Maximum atomic spin moments of crystals that contain copper

The maximum atomic spin moments below were calculated for 7 crystals that contain copper with PBE, using GPAW 26.7.0. Before these calculations, the crystal structures had been relaxed with PBEsol. The mean atomic mass is not a calculated result but follows from the formula.

```
crystal     structure  mean atomic mass (u)  max. spin moment of an atom (μB)
FeCu2Se2S        P3m1                  62.2                               2.5
Ba2CuWO6       I4/mmm                  61.8                               0.6
Co6Cu5Ru3        P3m1                  69.6                               1.7
NiCu        CsCl type                  61.1                               0.2
CoCuAgPd         P3m1                  84.2                               1.8
NiCu             Fdd2                  61.1                               0.2
CoCu3      Cu3Au type                  62.4                               1.3
```

Compare FeCu2Se2S and Ba2CuWO6: nearly equal mean atomic mass (62.2 u, 61.8 u), clearly different maximum atomic spin moment (2.5 μB, 0.6 μB). Crystals with a higher mean atomic mass mostly have a larger maximum atomic spin moment as well. One exception is Co6Cu5Ru3 compared with FeCu2Se2S: a higher mean atomic mass (69.6 u against 62.2 u), but a smaller maximum atomic spin moment (1.7 μB against 2.5 μB).